## Calculated Debye temperature, Young's modulus and minimum optical phonon frequency for crystals of space group R3

The following Debye temperature, Young's modulus and minimum optical phonon frequency of 16 crystals of space group R3 were calculated with the unnamed plane-wave code at the PBE level.

```
crystal     elastic Debye temperature (K)  Young's modulus (GPa)  min. optical phonon at Γ (cm⁻¹)
LaGaBi2O6                             280                  90.93                            93.09
AlGa5As6                              330                  98.51                            57.80
Ti2CdGeO6                             359                  84.44                           109.10
Mg2ZrTiS6                             389                  82.58                            90.40
ScAlGaBiO6                            486                 182.36                           125.74
Co3IrSi4                              492                 252.35                           133.34
AlGaIn2O6                             525                 201.19                           130.98
LaSc2AlO6                             529                 168.52                            73.01
Al3BiO6                               569                 222.40                           125.35
Sc3Al2GaN6                            587                 166.04                           131.39
Sc2AlN3                               594                 157.98                           165.05
Sc2AlInO6                             598                 203.99                           155.57
Li2TaAsO6                             655                 270.05                           178.27
LaAl3O6                               663                 245.45                           142.14
Al3InO6                               724                 275.41                           169.24
Mg2SiGeO6                             766                 258.51                           229.14
```

Where the Debye temperature is higher, the minimum optical phonon frequency is mostly higher too. The tendency does not hold for LaSc2AlO6 and Ti2CdGeO6. With a higher Debye temperature (529 K against 359 K), LaSc2AlO6 still has a lower minimum optical phonon frequency (73.01 cm⁻¹ against 109.10 cm⁻¹).